# Elemental crystals: volume per atom and elastic constant C12

Listed below are 14 elemental crystals together with their volume per atom and elastic constant C12, as obtained from calculations with vdW-DF-cx in SIESTA.

```
crystal        volume per atom (Å³)  C12 (GPa)
Pt (fcc)                     15.202        255
W (bcc)                      15.886        220
Co (fcc)                     10.521        197
Pd (fcc)                     14.604        181
Au (fcc)                     17.227        177
Ta (bcc)                     17.804        170
Au (bcc)                     17.511        162
Cu (fcc)                     11.482        151
Ti (bcc)                     16.794        122
Al (fcc)                     16.404         65
Si (P6_3/mmc)                20.599         52
In (bcc)                     26.814         38
Sn (P6_3/mmc)                35.908         29
Sn (Pm-3m)                   28.891         18
```

Among the entries, Pt has the highest elastic constant C12, at 255 GPa, and Sn (Pm-3m) has the lowest elastic constant C12, at 18 GPa. The data suggest an inverse link between volume per atom and elastic constant C12, in the sense that a lower elastic constant C12 is mostly found together with a larger volume per atom. Against this tendency, Ta has a larger volume per atom than Al (17.804 Å³ and 16.404 Å³) but a higher elastic constant C12 (170 GPa and 65 GPa). W and Cu also depart from the tendency. The volume per atom of W is larger (15.886 Å³ compared with 11.482 Å³), but its elastic constant C12 is higher, at 220 GPa against 151 GPa for Cu.